The table below gives density and mean nearest-neighbour distance for 9 crystals of space group Cm, calculated with PET-OMat-S using UPET. No calculation went into the mean atomic mass. It is derived from the formula of each crystal.

\begin{tabular}{lrrr}
\hline
crystal & mean atomic mass (u) & density (g/cm³) & mean nearest-neighbour distance (Å) \\
\hline
Ge2Bi2Te5 & 133.5 & 6.5 & 2.86 \\
ZnCdHgTe3 & 126.9 & 6.2 & 2.75 \\
Fe4CoNiPt2 & 91.4 & 12.0 & 2.51 \\
AlGaIn4As5P & 80.1 & 4.9 & 2.56 \\
W3MoSi7Ge & 76.4 & 9.2 & 2.61 \\
Ga5InAs3P3 & 65.1 & 4.7 & 2.44 \\
Zn3Cd3SeS5 & 64.4 & 4.5 & 2.42 \\
LaY3O6 & 50.2 & 5.7 & 2.27 \\
CaNbVO6 & 31.1 & 3.8 & 1.88 \\
\hline
\end{tabular}

As a rule, the mean atomic mass is higher where the mean nearest-neighbour distance is larger. This is a tendency, not a strict law. W3MoSi7Ge and Fe4CoNiPt2 are an example where the tendency fails: the mean nearest-neighbour distance of W3MoSi7Ge is larger (2.61 Å against 2.51 Å), and still its mean atomic mass, 76.4 u, is lower than the 91.4 u found for Fe4CoNiPt2. The mean nearest-neighbour distance ranges from 1.88 Å for CaNbVO6 to 2.86 Å for Ge2Bi2Te5.